For 14 crystals with the Heusler structure, the density and lattice parameter a come from calculations with SevenNet-0 in SevenNet. The table collects them. The mean atomic mass column is not computed. It is fixed by the chemical formula.

```
crystal  density (g/cm³)  a (Å)  mean atomic mass (u)
AlFe2Si             6.28  5.607                    42
VCo2Si              7.16  5.673                    49
VCo2Ge              8.31  5.779                    60
MnGaNi2             8.27  5.794                    61
LiGa2Ni             6.57  5.919                    51
InFeCo2             9.02  5.967                    72
BeGaPt2            14.47  5.994                   117
VCo2Sn              8.73  6.024                    72
Ir2SiGe            14.04  6.123                   121
FePt2Ir            18.11  6.163                   160
NbAlRu2             8.97  6.202                    81
Fe2RuPb            11.43  6.249                   105
MnPd2Sb             9.51  6.479                    97
Mg2CdAu             7.70  6.758                    89
```

Crystals with a higher mean atomic mass mostly have a higher density as well. Mg2CdAu and InFeCo2 break the tendency. With 89 u, Mg2CdAu has a higher mean atomic mass than InFeCo2, which has 72 u. Yet the density of Mg2CdAu, 7.70 g/cm³, is lower than that of InFeCo2, 9.02 g/cm³.

The atoms of Mg2CdAu are heavier than those of InFeCo2. Still, Mg2CdAu has the lower density. The reason is its volume per atom: 19.29 Å³ against 13.28 Å³. Consider the series VCo2Si 7.16 g/cm³, VCo2Ge 8.31 g/cm³, VCo2Sn 8.73 g/cm³. One element moves down its group, and the density goes up each time.